Density and lattice parameter a across crystals of the CsCl type

Calculations with LDA in SIESTA 5.4.2 supplied the density and lattice parameter a for the 9 crystals of the CsCl type listed here. Mean atomic masses follow from the chemical formulas and are therefore not computed quantities.

```
crystal  density (g/cm³)  mean atomic mass (u)  a (Å)
FeSi                6.97                    42  2.714
FeNi                8.89                    57  2.776
RuSi                8.82                    65  2.898
TiRu                8.90                    74  3.029
GaIn                7.11                    92  3.506
NbRu               10.53                    97  3.127
TaMo               14.37                   138  3.174
TlAs                9.97                   140  3.596
TaRu               15.45                   141  3.118
```

A larger lattice parameter a usually goes along with a higher mean atomic mass, although the pattern is not strict. The trend fails for GaIn against TaRu: GaIn leads in lattice parameter a (3.506 Å against 3.118 Å), but its mean atomic mass is lower (92 u against 141 u). Among these crystals, TlAs has the largest lattice parameter a, at 3.596 Å, and FeSi the smallest, at 2.714 Å. NbRu and TaRu have nearly the same lattice parameter a, 3.127 Å and 3.118 Å, but clearly different mean atomic masses: 97 u and 141 u.